### Computed product of resistivity and mean free path and density of states near the Fermi level for crystals of the CsCl type

We calculated the product of resistivity and mean free path and density of states near the Fermi level of 10 crystals of the CsCl type with LDA, using FLEUR MaX-R8.1, and list them in the following table. Crystal structures were taken from earlier PBE relaxations. The mean atomic mass is taken from the formulas. It is not an output of the calculations.

```
crystal,resistivity × mean free path (×10⁻¹⁶ Ω m²),DOS within 0.2 eV of the Fermi level (states/eV per atom),mean atomic mass (u)
GaNi,7.20,0.5,64.21
MgPd,8.07,0.4,65.36
MgAg,9.30,0.3,66.09
LuMg,10.26,1.2,99.64
YZn,10.30,1.2,77.14
YMg,11.31,1.3,56.61
InRh,12.11,0.6,108.86
GaCo,13.73,0.6,64.33
TiRu,15.10,0.3,74.47
AlRh,16.96,0.3,64.95
```

AlRh has the largest product of resistivity and mean free path (16.96 ×10⁻¹⁶ Ω m²) and GaNi the smallest product of resistivity and mean free path (7.20 ×10⁻¹⁶ Ω m²). No clear trend connects density of states near the Fermi level with product of resistivity and mean free path in this set. Grouping the crystals by whether they contain magnesium gives a mean product of resistivity and mean free path of 9.73 ×10⁻¹⁶ Ω m² for the 4 that do and 12.57 ×10⁻¹⁶ Ω m² for the others.